### A look at volume per atom and density in crystals that contain oxygen

For 18 crystals that contain oxygen, we calculated the volume per atom and density with PET-MAD-S 1.6, using UPET, and gathered the results in the table. The mean atomic mass is simply worked out from the formula, not calculated like the other properties.

| crystal | volume per atom (Å³) | density (g/cm³) | mean atomic mass (u) |
|---|---|---|---|
| In2PbO4 (Ama2) | 18.3 | 6.48 | 71.55 |
| WSO2 (Cmmm) | 18.2 | 5.66 | 61.97 |
| SrO (rock salt) | 17.2 | 5.00 | 51.81 |
| Ba2WMoO8 (I-4) | 16.8 | 5.62 | 56.87 |
| BaO2 (I4/mmm) | 16.5 | 5.68 | 56.44 |
| Cs2TiGe3O9 (P6_3/m) | 15.7 | 4.76 | 45.04 |
| MgCd3O4 (Amm2) | 15.7 | 5.62 | 53.19 |
| TaO2F (P4_2/mmc) | 15.0 | 6.43 | 57.99 |
| LuTiClO3 (C2/m) | 14.5 | 5.85 | 51.05 |
| Ta3SbO10 (Pmm2) | 13.8 | 7.11 | 58.90 |
| WSO6 (P42_12) | 13.5 | 4.79 | 38.99 |
| Zn2CdO3 (Imm2) | 13.1 | 6.16 | 48.53 |
| MgO (P4_2/mnm) | 12.4 | 2.71 | 20.15 |
| InCdCuO3 (P3m1) | 12.2 | 7.70 | 56.46 |
| Sc2Si2O7 (C2/m) | 11.5 | 3.38 | 23.46 |
| V2O (C222) | 11.0 | 5.94 | 39.29 |
| NiCuO2 (I4_122) | 10.2 | 6.30 | 38.56 |
| TiSiO4 (Cmmm) | 9.1 | 4.27 | 23.32 |

Of all the crystals here, In2PbO4 has the largest volume per atom (18.3 Å³) and TiSiO4 the smallest (9.1 Å³). Crystals with a higher mean atomic mass tend to have a larger volume per atom as well, though not in every case. Ta3SbO10 and SrO go against this trend. Ta3SbO10 has the higher mean atomic mass (58.90 u against 51.81 u), yet its volume per atom is smaller, at 13.8 Å³ against 17.2 Å³. The mean atomic mass barely differs between BaO2 (56.44 u) and InCdCuO3 (56.46 u), but the volume per atom clearly does, at 16.5 Å³ and 12.2 Å³.